Crystals of space group Fmm2 and their product of resistivity and mean free path, density and Drude plasma energy

This table lists product of resistivity and mean free path, density and Drude plasma energy for 12 crystals of space group Fmm2, all calculated with r2SCAN in the unnamed plane-wave code.

\begin{tabular}{lrrr}
\hline
crystal & resistivity × mean free path (×10⁻¹⁶ Ω m²) & density (g/cm³) & Drude plasma energy (eV) \\
\hline
Ru & 5.6 & 12.3 & 7.84 \\
V3MoSi2 & 10.4 & 6.3 & 3.64 \\
V3WSi2 & 10.8 & 8.1 & 3.52 \\
Ta3MoSi2 & 13.0 & 12.3 & 3.81 \\
Ta3WSi2 & 13.2 & 13.9 & 3.98 \\
Ti3MoSi2 & 13.5 & 5.4 & 3.44 \\
ZrTa2NbSi2 & 13.9 & 9.9 & 3.91 \\
ZrHfTa2Si2 & 14.6 & 11.0 & 4.05 \\
HfTa3Si2 & 14.8 & 13.0 & 3.88 \\
Zr3WSi2 & 15.3 & 8.0 & 3.70 \\
Zr3MoSi2 & 15.7 & 6.6 & 3.52 \\
ZrTa2MoSi2 & 20.1 & 10.2 & 2.98 \\
\hline
\end{tabular}

Of all the crystals listed, Ta3WSi2 comes out with the highest density, 13.9 g/cm³, while Ti3MoSi2 has the lowest, 5.4 g/cm³. Roughly speaking, crystals with a higher Drude plasma energy tend to have a higher density too. V3MoSi2 and ZrTa2MoSi2 don't follow the trend. The Drude plasma energy of V3MoSi2 is 3.64 eV, that of ZrTa2MoSi2 2.98 eV, yet V3MoSi2 has the lower density: 6.3 g/cm³ against 10.2 g/cm³. If you split off the 6 crystals that contain tantalum, their average density is 11.7 g/cm³, compared with 7.8 g/cm³ for the others. If you only looked at Drude plasma energy, you'd call Ta3WSi2 (3.98 eV) and ZrTa2NbSi2 (3.91 eV) alike. Their density of 13.9 g/cm³ and 9.9 g/cm³ says otherwise.